Volume per atom and Fermi velocity of crystals of two elements

For this exercise we take 10 crystals of two elements and tabulate their volume per atom and Fermi velocity, values that were calculated with PBEsol using Quantum ESPRESSO 7.5.

\begin{tabular}{lrr}
\hline
crystal & volume per atom (Å³) & mean Fermi velocity (×10⁵ m/s) \\
\hline
Y2C (R-3m) & 22.3 & 2.23 \\
AuCl (rock salt) & 20.1 & 3.87 \\
PtS (wurtzite) & 18.0 & 4.36 \\
GePb (wurtzite) & 31.4 & 4.91 \\
Ru3Mo (Imm2) & 13.8 & 4.96 \\
Cu2Te (F-43m) & 17.6 & 5.00 \\
VW3 (Cmmm) & 15.0 & 6.05 \\
Cu3Pt (Pmmm) & 12.3 & 6.71 \\
InCu (P4/nmm) & 17.4 & 11.07 \\
Zn3In (Cu3Au type) & 16.8 & 15.58 \\
\hline
\end{tabular}

The Fermi velocity ranges from 2.23 ×10⁵ m/s for Y2C up to 15.58 ×10⁵ m/s for Zn3In. If we order the crystals by volume per atom, the Fermi velocity mostly decreases along the list, so a larger volume per atom tends to come with a lower Fermi velocity.

One exception is InCu compared with Ru3Mo. Its volume per atom of 17.4 Å³ exceeds the 13.8 Å³ of Ru3Mo, while its Fermi velocity of 11.07 ×10⁵ m/s is higher than the 4.96 ×10⁵ m/s of Ru3Mo. Likewise, GePb has a larger volume per atom than AuCl (31.4 Å³ versus 20.1 Å³), but its Fermi velocity is higher, with 4.91 ×10⁵ m/s for GePb compared with 3.87 ×10⁵ m/s for AuCl. A similar volume per atom does not guarantee a similar Fermi velocity. For Cu2Te and InCu the volume per atom is 17.6 Å³ and 17.4 Å³, but the Fermi velocity is 5.00 ×10⁵ m/s and 11.07 ×10⁵ m/s.